Formation energy and mean nearest-neighbour distance of crystals that contain lanthanum

Each row holds one of 7 crystals that contain lanthanum, together with its formation energy and mean nearest-neighbour distance. The values come from r2SCAN calculations run in GPAW 26.7.0.

```
crystal   structure  formation energy (eV/atom)  mean nearest-neighbour distance (Å)
La2In8Ir     P4/mmm                      -0.561                                3.073
Ca2LaPC        P4mm                      -0.618                                2.487
LaY2AlO6         R3                      -3.511                                2.066
La2O3         P-3m1                      -3.677                                2.440
LaIr3          R-3m                      -0.580                                2.745
LaYN2        P4/mmm                      -1.652                                2.558
La2Ti2O7      Fd-3m                      -3.565                                2.067
```

At the top end of the mean nearest-neighbour distance range stands La2In8Ir with 3.073 Å. The bottom end is LaY2AlO6 with 2.066 Å. Across the table, a larger mean nearest-neighbour distance is mostly found in crystals whose formation energy is higher. Not every pair follows this. LaY2AlO6 has a higher formation energy than La2O3, -3.511 eV/atom against -3.677 eV/atom, yet its mean nearest-neighbour distance is smaller: 2.066 Å against 2.440 Å.